## Calculated formation energy and mean nearest-neighbour distance of crystals that contain selenium

Using the unnamed code with rVV10, the formation energy and mean nearest-neighbour distance were calculated for 19 crystals that contain selenium, and the results are collected below. The mean atomic mass is not a calculated result but follows directly from the chemical formula.

\begin{tabular}{lrrr}
\hline
crystal & formation energy (eV/atom) & mean nearest-neighbour distance (Å) & mean atomic mass (u) \\
\hline
SnPbTeSe (Pm) & -0.4228 & 3.052 & 133.1 \\
SnPbSeS (Pm) & -0.5754 & 2.907 & 109.2 \\
Ge2Pb2TeSe2S (Pm) & -0.3309 & 2.744 & 109.7 \\
ZrSe2 (CdI2 type) & -1.3154 & 2.724 & 83.1 \\
Ge4Sn4TeSe7 (Pm) & -0.3309 & 2.718 & 90.4 \\
WSn3Se4S4 (P-6m2) & -0.1790 & 2.684 & 82.0 \\
TiSnSe4 (P3m1) & -0.6348 & 2.681 & 80.4 \\
VSnSe4 (P2/m) & -0.4136 & 2.584 & 80.9 \\
Ge4Sn2Pb2SeS7 (Cm) & -0.5081 & 2.547 & 77.9 \\
Ga2TeSe (Pm) & -0.4327 & 2.543 & 86.5 \\
PtSn2Se2S4 (C2/m) & -0.4598 & 2.533 & 79.9 \\
Ga4TeSe3 (Pm) & -0.4874 & 2.520 & 80.4 \\
Ga4Te2SeS (Cm) & -0.4679 & 2.508 & 80.6 \\
NbSnSeS3 (Cm) & -0.7281 & 2.506 & 64.5 \\
Ti3SeS5 (R3) & -1.3841 & 2.453 & 42.5 \\
AlGa2Au3Se3S3 (Cm) & -0.3389 & 2.430 & 90.9 \\
PdSeS (Pca2\_1) & -0.3034 & 2.322 & 72.5 \\
SiSe2 (C222\_1) & -0.2396 & 2.320 & 62.0 \\
Ge4TeSeO2 (Pm) & -0.6256 & 2.262 & 66.1 \\
\hline
\end{tabular}

Among the crystals listed, SnPbTeSe has the largest mean nearest-neighbour distance (3.052 Å) and Ge4TeSeO2 the smallest (2.262 Å). The table shows a tendency for mean nearest-neighbour distance and mean atomic mass to increase together: where the mean nearest-neighbour distance is larger, the mean atomic mass is mostly higher. TiSnSe4 and AlGa2Au3Se3S3 run against this tendency. The mean nearest-neighbour distance of TiSnSe4 is larger (2.681 Å against 2.430 Å), yet its mean atomic mass is lower (80.4 u against 90.9 u). A close agreement in mean nearest-neighbour distance between Ti3SeS5 (2.453 Å) and AlGa2Au3Se3S3 (2.430 Å) is not reflected in their mean atomic mass, which is 42.5 u for Ti3SeS5 and 90.9 u for AlGa2Au3Se3S3.